### The bulk modulus, density and lattice parameter b of crystals of space group Fddd, as calculated

Below are the bulk modulus, density and lattice parameter b of 14 crystals of space group Fddd, all calculated with MACE-MPA-0 in MACE 0.3.16.

| crystal | bulk modulus (GPa) | density (g/cm³) | b (Å) |
|---|---|---|---|
| Al2Ru | 184.03 | 6.20 | 8.01 |
| NbGe2 | 180.56 | 8.04 | 8.68 |
| Ga2Ru | 162.40 | 9.23 | 8.28 |
| HfSi2 | 143.94 | 8.05 | 8.57 |
| ScHO | 120.22 | 3.07 | 7.92 |
| In2Ru | 112.08 | 9.82 | 8.88 |
| YHO | 105.98 | 4.14 | 8.62 |
| InHO | 102.81 | 5.85 | 7.74 |
| SrMn2O4 | 84.05 | 4.63 | 9.38 |
| LaHO | 81.33 | 5.02 | 9.26 |
| RbRu2Ge2 | 78.99 | 6.38 | 10.75 |
| LiAuTe | 26.30 | 6.85 | 10.72 |
| K2Pd3Te4 | 18.81 | 5.48 | 11.55 |
| Rb2Pd3Te4 | 18.23 | 5.78 | 11.90 |

Where the lattice parameter b is larger, the bulk modulus tends to be lower. Compare NbGe2 with InHO. The lattice parameter b of NbGe2 is larger (8.68 Å against 7.74 Å), and still its bulk modulus of 180.56 GPa is higher than that of InHO, which is 102.81 GPa. In the series ScHO 120.22 GPa, YHO 105.98 GPa, LaHO 81.33 GPa, only one element changes, moving down its group, and the bulk modulus goes down every time.